We consider 9 crystals of space group Imm2 that contain nitrogen. Their lattice parameter a and band gap, given in the table, are results of r2SCAN+D3(BJ) calculations carried out in the unnamed plane-wave code. The mean atomic mass in the table is not a result of the calculations. It follows directly from the chemical formula.

| crystal | mean atomic mass (u) | a (Å) | band gap (eV) |
|---|---|---|---|
| AlB3N4 | 14.43 | 2.6287 | 2.956 |
| ScB3N4 | 16.68 | 2.6466 | 0.000 |
| AlBN2 | 16.45 | 2.6672 | 2.934 |
| InB3N4 | 25.41 | 2.6767 | 0.288 |
| YSc2Ga2N5 | 38.83 | 3.1453 | 1.245 |
| AgNO2 | 38.47 | 3.2021 | 1.442 |
| Al5AsP3N | 31.68 | 3.7493 | 1.601 |
| Ga5AsP3N | 53.05 | 3.7507 | 0.901 |
| In5AsP3N | 75.60 | 4.0767 | 0.253 |

The lattice parameter a is largest for In5AsP3N, which reaches 4.0767 Å, and smallest for AlB3N4, which has 2.6287 Å. A general tendency may be observed here: the larger the lattice parameter a, the higher, as a rule, the mean atomic mass. One exception is Al5AsP3N. Its lattice parameter a of 3.7493 Å exceeds the 3.1453 Å of YSc2Ga2N5, while its mean atomic mass, at 31.68 u, is lower than that of YSc2Ga2N5, at 38.83 u. The series Al5AsP3N 3.7493 Å, Ga5AsP3N 3.7507 Å, In5AsP3N 4.0767 Å differs only in one element, taken from successive rows of the same group. Along it, the lattice parameter a increases throughout. The 3 crystals that contain arsenic have a mean lattice parameter a of 3.8589 Å, the others one of 2.8278 Å.